# Crystals of four elements: bulk modulus, effective electron mass and volume per atom

The following table collects calculated bulk modulus, effective electron mass and volume per atom for 13 crystals of four elements. We obtain them with PBE+D3(BJ) in VASP 6.6.1. The formula alone fixes the mean atomic mass, so this column does not depend on the calculations.

| crystal | structure | mean atomic mass (u) | bulk modulus (GPa) | electron mass (mₑ) | volume per atom (Å³) |
|---|---|---|---|---|---|
| Bi2Te2ICl | P3m1 | 139.25 | 22.4 | 0.220 | 34.79 |
| LuTlPI | R3m | 134.31 | 25.0 | 0.587 | 29.98 |
| BiSbTeSe2 | R3m | 123.26 | 39.7 | 0.122 | 28.88 |
| AlGaIn2Te4 | P3m1 | 104.59 | 25.2 | 0.480 | 32.42 |
| HfTiAs2Br2 | Pm | 89.33 | 32.7 | 1.119 | 23.59 |
| Mo2TeSe2S | R3m | 84.92 | 55.8 | 0.692 | 20.08 |
| Ga4Te2SeS | P3m1 | 80.64 | 30.2 | 0.124 | 26.43 |
| LuScBr2O2 | P4mm | 68.62 | 42.2 | 2.071 | 18.56 |
| Al4Te2SeS | Cm | 59.27 | 27.9 | 0.343 | 26.69 |
| Mg2SiSe6S | R3 | 58.26 | 29.5 | 1.198 | 23.14 |
| AlGaSeS | P3m1 | 51.93 | 33.1 | 0.541 | 22.95 |
| SiGe3C2O4 | C2 | 33.40 | 67.8 | 0.385 | 11.80 |
| SiGeCO2 | C222_1 | 28.94 | 68.7 | 0.532 | 11.41 |

Of all entries, SiGeCO2 has the highest bulk modulus, at 68.7 GPa, and Bi2Te2ICl the lowest bulk modulus, at 22.4 GPa. The volume per atom and the bulk modulus tend to move in opposite directions: a larger volume per atom usually comes with a lower bulk modulus. BiSbTeSe2 runs against this tendency: its volume per atom is larger than that of Mg2SiSe6S (28.88 Å³ against 23.14 Å³), yet its bulk modulus is higher (39.7 GPa against 29.5 GPa). The 3 crystals that contain oxygen have a mean bulk modulus of 59.6 GPa, the others a mean of 32.1 GPa.